## Computed formation energy, mean nearest-neighbour distance and density for crystals of space group Pmmm

The following table gives formation energy, mean nearest-neighbour distance and density for 16 crystals of space group Pmmm. The values were obtained with PBEsol, as implemented in VASP 6.6.1. The mean atomic mass is derived from the composition and does not depend on the calculations.

| crystal | formation energy (eV/atom) | mean atomic mass (u) | mean nearest-neighbour distance (Å) | density (g/cm³) |
|---|---|---|---|---|
| Ga3In5 | 0.037 | 97.91 | 3.1134 | 7.16 |
| CsSnBr2Cl | -1.354 | 89.38 | 3.0478 | 4.18 |
| Ge3SnTe2Se2 | -0.172 | 93.72 | 2.8860 | 6.23 |
| FeCoPdPt | -0.089 | 104.07 | 2.6337 | 13.26 |
| HfTi3Si4 | -0.583 | 54.30 | 2.6208 | 6.06 |
| Ni3Pd3Si2 | -0.452 | 68.94 | 2.5342 | 9.39 |
| AlRhMo | 0.226 | 75.28 | 2.5258 | 7.39 |
| Ni7PdPtRu3 | 0.166 | 84.63 | 2.5070 | 11.78 |
| CaCuSeO | -1.052 | 49.65 | 2.2715 | 4.54 |
| ZnCdO2 | -1.186 | 52.45 | 2.1805 | 7.63 |
| SrCaZrPtO6 | -2.424 | 51.00 | 2.1523 | 6.50 |
| CdSnB4 | 0.533 | 45.73 | 2.0992 | 6.66 |
| HfV2WO8 | -2.539 | 49.35 | 1.9619 | 7.50 |
| VMoB4 | -0.561 | 31.69 | 1.9250 | 6.43 |
| NbMnB4 | -0.507 | 31.85 | 1.9218 | 6.32 |
| ErScC4 | -0.046 | 43.38 | 1.8690 | 7.44 |

- In this set, ErScC4 has the smallest mean nearest-neighbour distance, 1.8690 Å, and Ga3In5 the largest, 3.1134 Å.
- Crystals with a higher mean atomic mass mostly have a larger mean nearest-neighbour distance as well.
- Ni7PdPtRu3 and HfTi3Si4 run against this tendency. The mean atomic mass is 84.63 u for Ni7PdPtRu3 and 54.30 u for HfTi3Si4, but the mean nearest-neighbour distance of Ni7PdPtRu3, 2.5070 Å, is smaller than that of HfTi3Si4, 2.6208 Å.